Calculated density and volume per atom of crystals that contain manganese

The values in the table are the density and volume per atom of 18 crystals that contain manganese, each calculated with MACE-MPA-0 in MACE.

```
crystal                    density (g/cm³)  volume per atom (Å³)
K2MnAuCl6 (P-3m1)                      3.2                27.933
Mg4MnO5 (R-3m)                         3.8                10.109
VMn2AlO6 (R3)                          4.5                10.450
MnZnSe2 (R3m)                          4.6                24.918
KYMn2O6 (P-6m2)                        4.7                11.901
MnZnTe2 (Cm)                           5.0                31.401
MnInO3 (P6_3/mmc)                      5.9                12.211
MnTlF3 (cubic perovskite)              6.5                16.182
Ta2Mn2O7 (Fd-3m)                       6.9                12.684
MnReSb8 (P1)                           7.6                26.712
Mn12Si3Ge (Pm-3m)                      7.6                11.140
NbMn (R-3m)                            8.1                15.209
MnCu5 (P2/m)                           8.3                12.440
MnFeNi2 (P4mm)                         8.4                11.332
MnMo2B2 (P4/mbm)                       8.5                10.489
MnFeCo3Ni3 (P4mm)                      8.5                11.283
Mn2CoNi2 (I4mm)                        8.7                10.953
Mn2Ni3Pd3 (P-4m2)                      9.3                13.451
```

The volumes per atom did not follow the densities in any evident way. Density equals the mean atomic mass divided by the volume per atom. With the mass in u and the volume in Å³, multiplying by 1.6605 gave the density in g/cm³. Among these crystals, MnZnTe2 had the largest volume per atom, at 31.401 Å³, and Mg4MnO5 the smallest, at 10.109 Å³.